Below are the calculated mean nearest-neighbour distance and density of 10 crystals of space group P31m. The calculations used PBEsol as implemented in VASP.

```
crystal	mean nearest-neighbour distance (Å)	density (g/cm³)
PtPb2	2.8256	13.51
Cd3Hg3TeSe2S3	2.5776	6.58
YSc3Ga3In2N9	2.1767	6.47
YSc3Ga3In2Sb9	2.8785	6.36
YSc3Ga3In2As9	2.6968	5.95
Sr3Zn6SbAs5	2.6411	5.64
ZnCd5S6	2.4398	4.77
YSc3Ga3In2P9	2.5983	4.65
Sr3Al6InCd2Sb3	2.8052	4.57
Mg5CdTe6	2.7891	4.12
```

Knowing the density of a crystal in this set says little about its mean nearest-neighbour distance. The mean nearest-neighbour distance ranges from 2.1767 Å for YSc3Ga3In2N9 to 2.8785 Å for YSc3Ga3In2Sb9. With densities of 6.47 g/cm³ and 6.36 g/cm³, YSc3Ga3In2N9 and YSc3Ga3In2Sb9 are almost alike in this respect, but the mean nearest-neighbour distance is 2.1767 Å for YSc3Ga3In2N9 and 2.8785 Å for YSc3Ga3In2Sb9.